**Density, formation energy and mean nearest-neighbour distance of crystals of four elements**

For this exercise we computed the density, formation energy and mean nearest-neighbour distance of 11 crystals of four elements with SevenNet-l3i5, using SevenNet, and collected the results in the following table. The mean atomic mass in the table is not a result of the calculations, since it follows directly from the chemical formula.

```
crystal      structure  mean atomic mass (u)  density (g/cm³)  formation energy (eV/atom)  mean nearest-neighbour distance (Å)
Al3GaTe3Se        Immm                    77            5.283                      -0.237                               2.7792
TiSnPb2O6          R3m                    68            8.309                      -1.831                               2.1035
Ca2Ir2SO5           Cm                    58            7.566                      -1.436                               2.1362
Sr2HfNbO6       P4/mmm                    54            6.455                      -3.025                               2.2233
NaCuRe2O8          I-4                    49            5.268                      -1.470                               1.8258
CaHfAl2O6        I-42m                    37            6.175                      -3.046                               1.9614
Y2ScAlO6            R3                    35            4.617                      -3.315                               2.0326
ScIn3Si4O14         C2                    33            4.462                      -2.473                               1.7306
KAgH2O2           Amm2                    30            3.588                      -0.826                               1.5171
Li16Ta2N8O         R-3                    22            3.760                      -0.950                               2.0202
Ca2SiCO6           R32                    22            2.653                      -2.482                               1.6214
```

On the whole, the mean nearest-neighbour distance rises along with the mean atomic mass: where the mean atomic mass is higher, the mean nearest-neighbour distance is usually larger too. Not every pair follows the trend. Compare ScIn3Si4O14 and Li16Ta2N8O: the mean atomic mass is 33 u for ScIn3Si4O14 and 22 u for Li16Ta2N8O, while the mean nearest-neighbour distance is 1.7306 Å and 2.0202 Å, so here the mean nearest-neighbour distance is smaller for the crystal whose mean atomic mass is higher. Another counterexample is found in TiSnPb2O6 and Sr2HfNbO6, since TiSnPb2O6 has the higher mean atomic mass of the two (68 u, compared with 54 u for Sr2HfNbO6) and yet its mean nearest-neighbour distance, 2.1035 Å, is smaller than the 2.2233 Å of Sr2HfNbO6. Of all the crystals here, Al3GaTe3Se has the largest mean nearest-neighbour distance (2.7792 Å), while KAgH2O2 has the smallest (1.5171 Å).